Below are 6 crystals of space group P3m1 that contain antimony with their elastic constant C11, elastic constant C13 and Fermi velocity. The values come from calculations with PBEsol, run in VASP 6.6.1.

| crystal | C11 (GPa) | C13 (GPa) | mean Fermi velocity (×10⁵ m/s) |
|---|---|---|---|
| InBSbP | 145.18 | 29.9 | 8.38 |
| CdSnSb2 | 58.69 | 25.0 | 3.52 |
| AgPdSnSb | 119.08 | 60.2 | 8.55 |
| InAuSb2 | 46.55 | 51.0 | 6.54 |
| InAuPdSb | 133.51 | 84.2 | 8.45 |
| AlBSbP | 180.90 | 33.9 | 8.75 |

Crystals with a higher Fermi velocity mostly have a higher elastic constant C11. AgPdSnSb is an exception. Its Fermi velocity is higher than that of InBSbP (8.55 ×10⁵ m/s against 8.38 ×10⁵ m/s). But its elastic constant C11 is lower: 119.08 GPa against 145.18 GPa.